Below, the mean nearest-neighbour distance and elastic constant C13 are listed for 9 crystals of space group P4/m. These values were obtained from calculations with MACE-MPA-0 in MACE.

| crystal | mean nearest-neighbour distance (Å) | C13 (GPa) |
|---|---|---|
| CaMnB4C4 | 1.7501 | 33.76 |
| CaZrB4C4 | 1.7349 | 38.82 |
| Li2VBiO6 | 2.0239 | 47.22 |
| Li2TaNbO6 | 2.0722 | 57.44 |
| Sr2ZrNbO6 | 2.1846 | 97.28 |
| ZrNbPb2O6 | 2.1960 | 113.01 |
| Co4Ni5Pd | 2.4477 | 165.23 |
| Co4PdPt5 | 2.6047 | 174.65 |
| Fe5CuRh4 | 2.5743 | 176.25 |

Of all crystals listed, Co4PdPt5 has the largest mean nearest-neighbour distance, at 2.6047 Å, and CaZrB4C4 the smallest, at 1.7349 Å. Where the mean nearest-neighbour distance is larger, the elastic constant C13 is mostly higher too. This does not hold for CaMnB4C4 and CaZrB4C4. The mean nearest-neighbour distance of CaMnB4C4 is larger (1.7501 Å against 1.7349 Å), but its elastic constant C13 is lower, at 33.76 GPa against 38.82 GPa.